The following table contains the lattice parameter c, mean nearest-neighbour distance and lattice parameter b of 13 crystals of space group Pnma that contain platinum. All values are calculated, using PET-OMat-S in UPET 0.3.1.

```
crystal,c (Å),mean nearest-neighbour distance (Å),b (Å)
LaPtSn,8.1341,2.88,4.7394
Pt2Ge,8.0869,2.48,3.5535
CePtSn,8.0402,2.83,4.6763
Pt2Si,7.6502,2.40,3.6767
ZrPtSi,7.6092,2.59,3.9418
CaGaPt,7.6015,2.75,4.4714
HfPtSi,7.5614,2.57,3.9223
TiPtSi,7.3811,2.48,3.8434
PtWSi,7.3441,2.40,3.9493
Pt2Ge3,6.2429,2.52,3.5497
PtGe,6.1690,2.51,3.7325
PtSi,5.9471,2.43,3.6433
YPt,5.5758,2.89,4.5182
```

On the whole, the lattice parameter b is larger where the mean nearest-neighbour distance is larger, though the tendency is not strict. The tendency does not hold for Pt2Ge3 and PtWSi. Although the mean nearest-neighbour distance of Pt2Ge3 is larger (2.52 Å, compared with 2.40 Å), its lattice parameter b of 3.5497 Å is smaller than the 3.9493 Å of PtWSi.